Calculated lattice parameter c, mean nearest-neighbour distance, density and density of states near the Fermi level are given here for 6 crystals of space group P-62m that contain silicon. The method is OFR2, and the program is VASP.

| crystal | c (Å) | mean nearest-neighbour distance (Å) | density (g/cm³) | DOS within 0.2 eV of the Fermi level (states/eV per atom) |
|---|---|---|---|---|
| Mo2Si | 3.1610 | 2.5249 | 8.4 | 0.59 |
| Ti2Si | 3.4405 | 2.5686 | 4.4 | 0.56 |
| Ti3Ta3SiGe2 | 3.5720 | 2.5785 | 10.0 | 0.80 |
| Zr3Ti3SiGe2 | 3.7359 | 2.6682 | 6.2 | 0.60 |
| Zr2Si | 3.7622 | 2.7719 | 6.0 | 0.73 |
| Sc2Si | 3.8771 | 2.7946 | 3.3 | 1.20 |

The mean nearest-neighbour distance and the lattice parameter c put the crystals in one and the same order. This holds without exception. Of the crystals in the table, Sc2Si has the largest lattice parameter c, at 3.8771 Å. The smallest lattice parameter c belongs to Mo2Si, at 3.1610 Å.